Calculations with PBEsol in VASP supplied the volume per atom and density of the 7 crystals of three elements shown in the table. The mean atomic mass is determined by the formula and is independent of the calculations.

\begin{tabular}{lrrr}
\hline
crystal & volume per atom (Å³) & density (g/cm³) & mean atomic mass (u) \\
\hline
CrRuB8 (P2/m) & 7.66 & 5.2 & 24 \\
MnFeB2 (Pmc2\_1) & 7.93 & 6.9 & 33 \\
Fe2CoNi (P4/mmm) & 10.79 & 8.8 & 57 \\
AuIrGe2 (Pmn2\_1) & 16.62 & 13.3 & 134 \\
CaTi2S4 (Imma) & 20.64 & 3.0 & 38 \\
In3AgAu2 (R3m) & 22.32 & 10.5 & 141 \\
AlTlSe2 (I4/mcm) & 25.26 & 6.4 & 97 \\
\hline
\end{tabular}

The volume per atom and the mean atomic mass tend to rise together in this table. Take CaTi2S4 and Fe2CoNi. The volume per atom of CaTi2S4 is larger, 20.64 Å³ against 10.79 Å³, but its mean atomic mass, 38 u, is lower than that of Fe2CoNi, 57 u.